Point defects in crystals that contain sulfur: defect formation energy and maximum gap near the Fermi level

We calculated the defect formation energy and maximum gap near the Fermi level for 12 point defects in crystals that contain sulfur, using PBEsol in VASP 6.6.1, and collected the results in the table that follows.

```
crystal      crystal structure                                      defect  defect formation energy (eV)  max. gap near the Fermi level (eV)
In2CuAgS4                P-4m2                In vacancy, cell of 31 atoms                           3.3                                 0.2
Cd4Hg2Se3S3                 Cm  Cd vacancy (site 4 of 4), cell of 23 atoms                           3.3                                 0.4
MgAg2SiS4                  I-4          Si-on-S antisite, cell of 32 atoms                           3.6                                 0.4
SbAsTe2S                     –          S vacancy, sheet, cell of 34 atoms                           1.2                                 0.5
Cd2SeS                     R3m          Se-on-S antisite, cell of 28 atoms                           0.1                                 0.6
Zn3Hg2S5                   R3m  Hg vacancy (site 1 of 2), cell of 29 atoms                           1.8                                 0.7
Zn6TeSeS4                 P3m1            S interstitial, cell of 37 atoms                           1.6                                 0.7
Cd6SeS5                     Cm           Li interstitial, cell of 25 atoms                          -0.1                                 0.8
Ag3AsS3                    R3c                As vacancy, cell of 27 atoms                           1.6                                 0.9
Na2Cd3S4                 P-43m  Na vacancy (site 2 of 2), cell of 35 atoms                           3.6                                 1.3
Zn6Se5S                   P3m1  Se vacancy (site 5 of 5), cell of 35 atoms                           3.4                                 1.4
MgCdSeS                   Pmm2          S-on-Se antisite, cell of 32 atoms                          -0.3                                 1.6
```

As far as this table goes, the defect formation energy and the maximum gap near the Fermi level have no clear connection.